**Maximum atomic spin moment and change in volume per atom of point defects in crystals that contain cadmium**

The table below holds maximum atomic spin moment and change in volume per atom for 7 point defects in crystals that contain cadmium. All values were calculated with r2SCAN using the unnamed code.

| crystal | crystal structure | defect | max. spin moment of an atom (μB) | change in volume (%) |
|---|---|---|---|---|
| CdPtF6 | R-3 | Au-doped, cell of 32 atoms | 0.540 | 0.0 |
| CdGeP2 | I-42d | Ta-doped, cell of 32 atoms | 0.446 | 1.0 |
| CdCuAgSiTe4 | I-4 | Bi-doped, cell of 40 atoms | 0.092 | 2.5 |
| Cd3Pd | Cu3Au type | Fe-doped, cell of 32 atoms | 2.922 | 0.0 |
| AlCd2AgTe4 | Amm2 | 12.5% Fe | 3.388 | -1.3 |
| Cd2TeS | P3m1 | 16.7% Sb, +3% biaxial strain in the (0001) plane | 0.238 | 1.1 |
| CdTe | zinc blende | Ru-doped, cell of 32 atoms | 1.513 | -1.6 |

Where the change in volume per atom is larger, the maximum atomic spin moment is mostly smaller. Fe-doped Cd3Pd vs Ru-doped CdTe: the change in volume per atom of Fe-doped Cd3Pd is larger (0.0 % vs -1.6 %), its maximum atomic spin moment larger (2.922 μB vs 1.513 μB). Contrary to the trend.